### Elastic constant C44, volume per atom and transverse speed of sound for a set of crystals of three elements

Listed here are 11 crystals of three elements together with their elastic constant C44, volume per atom and transverse speed of sound. The calculations used PET-OMat-S as implemented in UPET.

```
crystal,structure,C44 (GPa),volume per atom (Å³),transverse speed of sound (km/s)
MgCd2Te3,I-4m2,17.53,35.7,1.6
CeCuBi,half-Heusler,19.34,25.9,1.7
Al2Ni5Pd,I4/mmm,112.18,11.9,3.1
In2SN,R-3m,40.84,17.5,2.5
MgSiN2,P3m1,65.20,11.1,5.3
CoSnO3,R3c,74.42,11.7,3.4
Co2NiRu,P3m1,87.86,11.7,3.2
VFeRu2,Heusler,111.92,13.4,3.2
In3Sb2P,P3m1,17.30,33.1,2.0
ScIn3Pt2,R3m,20.54,22.5,1.6
Ga2NiTe4,P-42m,15.07,29.7,1.4
```

Of all entries, Al2Ni5Pd has the highest elastic constant C44 (112.18 GPa) and Ga2NiTe4 the lowest (15.07 GPa). Crystals with a larger volume per atom mostly have a lower elastic constant C44. Al2Ni5Pd and MgSiN2 go against this: Al2Ni5Pd has the larger volume per atom of the two (11.9 Å³ against 11.1 Å³), yet its elastic constant C44 is higher, 112.18 GPa against 65.20 GPa. Another case runs against the tendency. The volume per atom of MgCd2Te3 (35.7 Å³) is larger than that of Ga2NiTe4 (29.7 Å³), whereas the elastic constant C44 of MgCd2Te3 (17.53 GPa) is higher than the elastic constant C44 of Ga2NiTe4 (15.07 GPa). Split by whether they contain indium, the crystals differ in mean elastic constant C44: 26.23 GPa for those 3, 62.94 GPa for the others.